### Calculated densities of states near the Fermi level of crystals that contain gallium

Calculated values of densities of states near the Fermi level for 10 crystals that contain gallium follow. Method: LDA. Program: CP2K 2026.2. Before these calculations, each structure was relaxed with r2SCAN. Mean atomic mass: from the formula, not computed.

| crystal | structure | mean atomic mass (u) | DOS within 0.2 eV of the Fermi level (states/eV per atom) |
|---|---|---|---|
| GaInSb2 | R3m | 107.0 | 0.04 |
| Ga2GeTe4 | I-4m2 | 103.2 | 0.64 |
| GaMo3 | Pm-3n | 89.4 | 0.45 |
| GaAs | NiAs type | 72.3 | 0.43 |
| GaBSbAs | Pmm2 | 69.3 | 0.04 |
| GaInAsN | R3m | 68.4 | 0.27 |
| Al4GaCo5 | P4/mmm | 47.2 | 0.52 |
| Ti2GaC | P6_3/mmc | 44.4 | 0.35 |
| Ga3As2N5 | I-4m2 | 42.9 | 0.34 |
| GaCdB4 | Pmmm | 37.6 | 0.26 |

The mean atomic mass and the density of states near the Fermi level show no consistent connection here.